Point defects in crystals that contain antimony, calculated distance to the site's neighbours, change in volume per atom and maximum gap near the Fermi level

The table below lists the distance to the site's neighbours, change in volume per atom and maximum gap near the Fermi level of 8 point defects in crystals that contain antimony, as calculated with PBE+D3(BJ) in VASP 6.6.1.

```
crystal      crystal structure                      defect  mean distance to neighbours (Å)  change in volume (%)  max. gap near the Fermi level (eV)
SbSI                      Pnma                      25% Te                            2.970                 -2.73                                1.20
Sb2Te3                    R-3m                    12.5% Mg                            2.960                 -2.33                                0.31
Bi5SbTe5Se4               P3m1                     8.33% I                            3.199                  1.85                                0.29
SbBr3                      R-3  Cd-doped, cell of 32 atoms                            2.794                 -2.29                                2.42
BiSbBr6                     R3  Si-doped, cell of 32 atoms                            2.576                 -2.46                                1.14
BiSb3Te3Se3                 P1  Pb-doped, cell of 30 atoms                            3.138                 -0.34                                0.22
BiSbSe3                   Pnma                    12.5% Sn                            3.001                 -0.56                                0.55
BiSb3Te4S2                  Cm  Mg-doped, cell of 30 atoms                            2.563                 -1.45                                0.39
```

For most entries, a larger maximum gap near the Fermi level is accompanied by a smaller change in volume per atom. An exception is found in Cd-doped SbBr3 and Si-doped BiSbBr6: Cd-doped SbBr3 has the larger maximum gap near the Fermi level of the two (2.42 eV against 1.14 eV), yet its change in volume per atom is larger than that of Si-doped BiSbBr6 (-2.29 % against -2.46 %). A mean maximum gap near the Fermi level of 0.30 eV is found for the 4 crystals that contain tellurium, compared with 1.33 eV for the rest. In this set, the maximum gap near the Fermi level is largest for Cd-doped SbBr3 and smallest for Pb-doped BiSb3Te3Se3, with values of 2.42 eV and 0.22 eV.